### Densities of states near the Fermi level for a set of crystals that contain hafnium

Using GPAW with r2SCAN, I obtained densities of states near the Fermi level for 17 crystals that contain hafnium. These are listed in the table. Unlike the other values, the mean atomic mass follows from the formula alone.

| crystal | DOS within 0.2 eV of the Fermi level (states/eV per atom) | mean atomic mass (u) |
|---|---|---|
| Zr2HfTiN4 (P2/m) | 0.379 | 58.10 |
| HfCo3C (Pm-3m) | 0.318 | 73.46 |
| HfTiSiC (R3m) | 0.387 | 66.61 |
| Zr5HfAgAu2 (Fmm2) | 0.476 | 126.27 |
| ZrHfN2 (Pmma) | 0.261 | 74.43 |
| HfReSi (P-62m) | 0.245 | 130.93 |
| ZrHf3N2 (Amm2) | 0.401 | 109.12 |
| HfWN (Cm) | 0.290 | 125.45 |
| HfNiPd2Si4 (Pm) | 0.458 | 70.30 |
| Hf4TiSi5 (Immm) | 0.224 | 90.23 |
| HfTiVN3 (P3m1) | 0.479 | 53.22 |
| ZrHfTiS6 (P3m1) | 0.283 | 56.66 |
| ZrHf2NbN4 (P-6m2) | 0.387 | 74.64 |
| HfTi2MoC4 (P2/m) | 0.367 | 52.28 |
| Hf2TiMoN4 (P4mm) | 0.476 | 69.60 |
| ZrHfSnSe6 (P3m1) | 0.344 | 95.81 |
| HfPt3Si4 (Pm) | 0.441 | 109.51 |

- The largest value of density of states near the Fermi level in this set, 0.479 states/eV per atom, is that of HfTiVN3. The smallest, 0.224 states/eV per atom, is that of Hf4TiSi5.
- In this table, knowing the mean atomic mass of a crystal tells me little about its density of states near the Fermi level.
- The mean atomic mass hardly separates HfTiVN3 from HfTi2MoC4 (53.22 u against 52.28 u). The density of states near the Fermi level, however, does: 0.479 states/eV per atom for HfTiVN3, 0.367 states/eV per atom for HfTi2MoC4.